Here we have calculated the band gaps for 8 crystals that contain sulfur, using vdW-DF-cx as the method and SIESTA as the program, and collected the results in a table. For these calculations we started from crystal structures that had been relaxed with r2SCAN+D3(BJ). We should keep in mind that the mean atomic mass is fixed by the formula and is therefore not a calculated result.

| crystal | structure | band gap (eV) | mean atomic mass (u) |
|---|---|---|---|
| MoSeS | P-3m1 | 0.278 | 69 |
| WMo3Se2S6 | Pm | 0.863 | 68 |
| Hf2Se3S | P-3m1 | 0.573 | 104 |
| TaNbS4 | Cm | 0.000 | 67 |
| TaNbS4 | Pc | 0.000 | 67 |
| W2Se3S | C2/m | 0.958 | 106 |
| TaNbS4 | Pm | 0.000 | 67 |
| TaS2 | CdI2 type | 0.000 | 82 |

The mean band gap is 0.668 eV for the 4 crystals that contain selenium and 0.000 eV for the crystals that remain. The band gap and the mean atomic mass generally go up together here: where the band gap is larger, the mean atomic mass is usually higher too. An exception can be found in WMo3Se2S6 and TaS2. With 0.863 eV, WMo3Se2S6 has a larger band gap than TaS2 with 0.000 eV, yet its mean atomic mass (68 u) is lower than the mean atomic mass of TaS2 (82 u).